The table below lists the formation energy, volume per atom and Fermi velocity of 16 crystals that contain lithium. All values were calculated with PBEsol in VASP.

| crystal | structure | formation energy (eV/atom) | volume per atom (Å³) | mean Fermi velocity (×10⁵ m/s) |
|---|---|---|---|---|
| LiSc2Pt | Heusler | -0.724 | 17.4 | 2.33 |
| Li2TiTa | Pmm2 | 0.340 | 16.7 | 4.11 |
| LiInAg2 | Heusler | -0.231 | 17.2 | 12.64 |
| Li2Pt | P6/mmm | -0.492 | 13.1 | 8.02 |
| Li2CuPb | F-43m | -0.220 | 16.0 | 10.12 |
| Li3In | Fm-3m | -0.260 | 17.7 | 8.55 |
| LiZn2Ni | Heusler | -0.244 | 12.1 | 8.18 |
| LiErAg2 | P4/mmm | -0.182 | 20.4 | 1.55 |
| LiAl2Cu | P-3m1 | 0.031 | 18.6 | 9.27 |
| LiNi2Sn | Heusler | -0.298 | 13.0 | 5.47 |
| LiFePt2 | P4/mmm | -0.303 | 13.2 | 3.58 |
| LiIn | CsCl type | -0.310 | 18.8 | 12.38 |
| LiNiRhBi | F-43m | -0.111 | 14.8 | 3.77 |
| CaLiPb2 | F-43m | -0.284 | 27.6 | 6.15 |
| LiInPtPb | F-43m | -0.333 | 18.9 | 8.59 |
| LiMgH2 | P4/mmm | -0.038 | 11.8 | 6.47 |

Knowing the Fermi velocity of a crystal in this set tells one little about its volume per atom. For the 4 crystals that contain indium, the mean Fermi velocity comes to 10.54 ×10⁵ m/s. The other crystals give a mean of 5.75 ×10⁵ m/s.